Computed mean nearest-neighbour distance and surface energy for films with (11-20) faces that contain sulfur

The following table holds 10 films with (11-20) faces that contain sulfur together with their mean nearest-neighbour distance and surface energy, all calculated by me with PET-MAD-S 1.6 in UPET 0.3.1.

| crystal | crystal structure | film | mean nearest-neighbour distance (Å) | surface energy (J/m²) |
|---|---|---|---|---|
| Hg3TeS2(11-20) | P3m1 | 6.6 Å | 2.565 | 0.2 |
| Zn2Hg2SeS3(11-20) | P3m1 | 10.2 Å | 2.377 | 0.3 |
| ZnCdHgS3(11-20) | P3m1 | 4.1 Å | 2.360 | 0.3 |
| Cd2SeS(11-20) | P3m1 | 4.2 Å | 2.494 | 0.3 |
| Cd2HgSeS2(11-20) | P3m1 | 8.5 Å | 2.505 | 0.3 |
| ZnAlInS4(11-20) | R3m | 4.0 Å | 2.336 | 0.4 |
| Zn5Se2S3(11-20) | R3m | 7.9 Å | 2.301 | 0.5 |
| ZnS(11-20) | R3m | 7.6 Å | 2.268 | 0.5 |
| MgZn3S4(11-20) | P3m1 | 5.7 Å | 2.288 | 0.6 |
| In2CS(11-20) | P3m1 | 7.6 Å | 2.240 | 0.8 |

The surface energy ranges from 0.2 J/m² for Hg3TeS2(11-20) up to 0.8 J/m² for In2CS(11-20). In most cases, the crystal with the higher surface energy has the smaller mean nearest-neighbour distance. The tendency does not hold for MgZn3S4(11-20) and ZnS(11-20): although the surface energy of MgZn3S4(11-20) (0.6 J/m²) is higher than that of ZnS(11-20) (0.5 J/m²), the mean nearest-neighbour distance of MgZn3S4(11-20) (2.288 Å) is larger than that of ZnS(11-20) (2.268 Å).